### Table of effective electron mass and formation energy for crystals of space group P4/mmm

This table reports the effective electron mass and formation energy of 7 crystals of space group P4/mmm, calculated with PBEsol using GPAW 26.7.0. The column of mean atomic masses is derived from the formulas rather than computed.

| crystal | electron mass (mₑ) | mean atomic mass (u) | formation energy (eV/atom) |
|---|---|---|---|
| ScInN2 | 0.12 | 47 | −0.889 |
| Rb2CdPbCl6 | 0.38 | 70 | −1.484 |
| CsAgF2 | 0.42 | 70 | −1.549 |
| TiPb3O6 | 0.23 | 77 | −1.564 |
| HfGeSO2 | 0.17 | 63 | −1.707 |
| Ba2ScNbO6 | 0.43 | 51 | −3.162 |
| BaSrHfTiO6 | 0.60 | 55 | −3.286 |

Across the table, the formation energy ranges from −3.286 eV/atom for BaSrHfTiO6 to −0.889 eV/atom for ScInN2. In most cases, a larger effective electron mass goes together with a lower formation energy. Compared with HfGeSO2, Rb2CdPbCl6 has a larger effective electron mass (0.38 mₑ vs. 0.17 mₑ) and still a higher formation energy (−1.484 eV/atom vs. −1.707 eV/atom), contrary to the trend. A mean formation energy of −2.430 eV/atom is found for the 4 entries that contain oxygen, while the remaining entries give −1.307 eV/atom.